For 9 crystals of space group Pmm2 that contain nickel, the lattice parameter b, lattice parameter c and Fermi velocity were computed with Quantum ESPRESSO 7.5 using PBEsol. The values are collected in the table below.

| crystal | b (Å) | c (Å) | mean Fermi velocity (×10⁵ m/s) |
|---|---|---|---|
| Ni3Ir | 4.1103 | 4.3447 | 1.94 |
| MnNiPd2 | 3.6048 | 5.4104 | 2.25 |
| Fe2NiPd | 4.1723 | 4.4893 | 3.02 |
| NiIrRu2 | 4.1953 | 4.5799 | 3.11 |
| Fe2NiPt | 4.1772 | 4.4777 | 3.01 |
| AlNiCuRh | 3.5766 | 5.1327 | 2.74 |
| MgNiPI | 4.2154 | 6.0424 | 3.60 |
| Fe2CoNi | 4.0475 | 4.1516 | 2.61 |
| MnNi2Pt | 4.1680 | 4.3662 | 2.44 |

The table shows a general tendency for the Fermi velocity to rise with the lattice parameter b, even if individual crystals depart from it. Counter to this trend, the lattice parameter b of Ni3Ir (4.1103 Å) is larger than that of AlNiCuRh (3.5766 Å), and yet the Fermi velocity of Ni3Ir (1.94 ×10⁵ m/s) is lower than that of AlNiCuRh (2.74 ×10⁵ m/s). Of the crystals listed, MgNiPI has the highest Fermi velocity, at 3.60 ×10⁵ m/s, and Ni3Ir the lowest, at 1.94 ×10⁵ m/s.